VASP was used with PBEsol for all entries. The table holds density of states near the Fermi level and change in volume per atom. It covers 20 point defects in crystals that contain titanium.

| crystal | crystal structure | defect | DOS within 0.4 eV of the Fermi level (states/eV per atom) | change in volume (%) |
|---|---|---|---|---|
| Ti2NbAs2C | P3m1 | Zr-doped, cell of 24 atoms | 0.6 | 1.5 |
| TiTaAl6 | Cmmm | In-doped, cell of 32 atoms | 0.3 | 1.4 |
| TiNbPb2O6 | P4/mmm | 8.33% N | 0.2 | 0.6 |
| TiH2 | fluorite | Fe-doped, cell of 24 atoms | 0.4 | -3.6 |
| Hf2TiC3 | Immm | 6.67% N | 0.2 | -0.4 |
| HfTiSi3Ge | Cm | Mo-doped, cell of 24 atoms | 0.4 | -0.2 |
| TiRuMo2N2 | Imm2 | 10% W | 0.6 | 0.1 |
| TiAl3CuPt | Amm2 | 16.7% Zn | 0.5 | 0.5 |
| Mg3Zr2Ti2Cd | I4mm | 10% Ta | 0.7 | -0.8 |
| Hf2TiN3 | Immm | Cl-doped, cell of 30 atoms | 0.4 | 3.1 |
| TiAl3 | I4/mmm | Nb-doped, cell of 36 atoms | 0.4 | 0.1 |
| HfTiN2 | C2/m | 12.5% W | 0.4 | -1.0 |
| Ti3GeC2 | P6_3/mmc | 16.7% Zr | 0.3 | 4.2 |
| ZrTiSi2Ge2 | P2 | Sc-doped, cell of 24 atoms | 0.4 | -0.1 |
| HfTi3Si4 | Pm | 12.5% Al | 0.4 | 1.6 |
| TiNb2CN2 | Imm2 | 25% Hf | 0.4 | 1.6 |
| Ti2Mo2CN | I-4m2 | O-doped, cell of 30 atoms | 0.7 | -0.3 |
| TiVSi2 | Cmmm | Y-doped, cell of 32 atoms | 0.7 | 6.4 |
| Hf2Ti2WC5 | R3m | 6.67% B | 0.2 | 0.6 |
| Ti5Si3C | P6_3/mcm | V-doped, cell of 36 atoms | 0.5 | -0.8 |

Among these crystals, Y-doped TiVSi2 has the largest change in volume per atom. Fe-doped TiH2 has the smallest one. In this set, the change in volume per atom does not follow the density of states near the Fermi level in any clear way.